### Calculated outward shift of the neighbours and defect formation energy of point defects in crystals that contain aluminium

The table lists the outward shift of the neighbours and defect formation energy of 14 point defects in crystals that contain aluminium. All values were calculated with SevenNet-0 in SevenNet 0.13.0.

| crystal | crystal structure | defect | mean outward shift of neighbours (Å) | defect formation energy (eV) |
|---|---|---|---|---|
| YSc2Al3N6 | C2/m | Y-on-Sc antisite, cell of 36 atoms | 0.074 | 1.1 |
| Al4CuPt | I422 | Cu-on-Al antisite, cell of 24 atoms | -0.034 | 0.4 |
| TaMnAl10 | P312 | Al vacancy (site 2 of 5), cell of 35 atoms | -0.017 | 0.9 |
| LiAlO2 | R-3m | Li vacancy, −0.75% biaxial strain in the (0001) plane, cell of 27 atoms | 0.046 | 4.2 |
| Al2Ir | P4/mmm | Ir-on-Al antisite, cell of 24 atoms | -0.176 | -0.6 |
| Al3AsP2 | P3m1 | P vacancy (site 1 of 2), cell of 23 atoms | -0.308 | 3.8 |
| Al2Ru | P4/mmm | Ru vacancy, cell of 23 atoms | -0.036 | 1.6 |
| AlGaInAs3 | Cm | In-on-Ga antisite (site 2 of 2), cell of 24 atoms | 0.114 | 0.3 |
| Ga3AlAs4 | Amm2 | As-on-Ga antisite (site 2 of 2), cell of 32 atoms | 0.043 | 1.3 |
| Al2GaInN4 | Cm | Ga-on-In antisite (site 1 of 2), cell of 32 atoms | -0.147 | -1.4 |
| AlInP2 | R3m | P vacancy (next to 3 Al and 1 In), cell of 27 atoms | -0.232 | 2.9 |
| Al10Sb5As4P | P1 | P-on-As antisite (site 4 of 4), cell of 40 atoms | -0.084 | -0.1 |
| Al3As2P | I-4m2 | As-on-Al antisite (next to 4 As), cell of 30 atoms | 0.046 | 1.6 |
| CaAl8Au4Si | P4mm | Au-on-Al antisite (site 1 of 4), cell of 28 atoms | 0.077 | -0.3 |

The defect formation energy does not follow the outward shift of the neighbours in any clear way here. The defects are neutral. Their energies are for atoms exchanged with the pure elements.